Using VASP 6.6.1 with B1WC, we calculated the minimum direct gaps for 8 crystals of space group I-42d. The table shows what came out. All structures used here had first been relaxed with HSE06. Unlike the other columns, the mean atomic mass is not calculated here but taken from the formula.

\begin{tabular}{lrr}
\hline
crystal & mean atomic mass (u) & minimum direct gap (eV) \\
\hline
GaCuTe2 & 97.1 & 1.24 \\
InAgSe2 & 95.2 & 0.85 \\
GaAuS2 & 82.7 & 0.93 \\
AgGaS2 & 60.4 & 2.10 \\
AlAgS2 & 49.7 & 3.03 \\
GaCuS2 & 49.3 & 2.00 \\
LiGaS2 & 35.2 & 4.10 \\
MgSiP2 & 28.6 & 2.05 \\
\hline
\end{tabular}

- On the whole, the minimum direct gap goes down as the mean atomic mass goes up: where the mean atomic mass is higher, the minimum direct gap tends to be smaller.
- The tendency does not hold everywhere. Compare AgGaS2 and GaCuS2: the mean atomic mass is 60.4 u for AgGaS2 and 49.3 u for GaCuS2, while the minimum direct gap is 2.10 eV for AgGaS2 and 2.00 eV for GaCuS2, so the minimum direct gap of AgGaS2 is larger.
- A similar exception appears for AlAgS2 and MgSiP2. Here the mean atomic mass of AlAgS2 is higher, 49.7 u against 28.6 u for MgSiP2, but the minimum direct gap of AlAgS2 is larger: 3.03 eV compared with 2.05 eV.
- Of the crystals in the table, LiGaS2 has the largest minimum direct gap, at 4.10 eV, and InAgSe2 has the smallest minimum direct gap, at 0.85 eV.
- The mean minimum direct gap is 2.43 eV for the 5 crystals that contain sulfur and 1.38 eV for those that do not.